This table collects calculated values of density, mean nearest-neighbour distance and band gap for 11 crystals of space group R-3. The calculations used r2SCAN as implemented in GPAW 26.7.0. The column of mean atomic masses is taken from the formulas rather than computed.

\begin{tabular}{lrrrr}
\hline
crystal & density (g/cm³) & mean atomic mass (u) & mean nearest-neighbour distance (Å) & band gap (eV) \\
\hline
Si3Ge & 3.45 & 39.2 & 2.365 & 0.0 \\
MgMn4S6 & 3.73 & 39.7 & 2.450 & 0.0 \\
MgGeO3 & 4.95 & 29.0 & 1.899 & 4.8 \\
NaSbF6 & 3.61 & 32.3 & 1.937 & 6.5 \\
AlInO3 & 5.98 & 38.0 & 1.937 & 3.3 \\
CdHgC2S6 & 4.28 & 52.9 & 1.911 & 0.5 \\
Ge & 5.77 & 72.6 & 2.466 & 0.0 \\
CuSnO3 & 6.79 & 46.1 & 2.039 & 0.0 \\
TiCoO3 & 5.02 & 31.0 & 1.910 & 1.0 \\
NbAl10W & 4.86 & 45.5 & 2.715 & 0.0 \\
MnSnO3 & 6.10 & 44.3 & 2.056 & 1.0 \\
\hline
\end{tabular}

The density is highest for CuSnO3 (6.79 g/cm³). It is lowest for Si3Ge (3.45 g/cm³). Sorting the crystals by density leaves their mean atomic masses without a recognizable pattern. The 5 crystals that contain oxygen have a mean density of 5.77 g/cm³. The others average 4.28 g/cm³.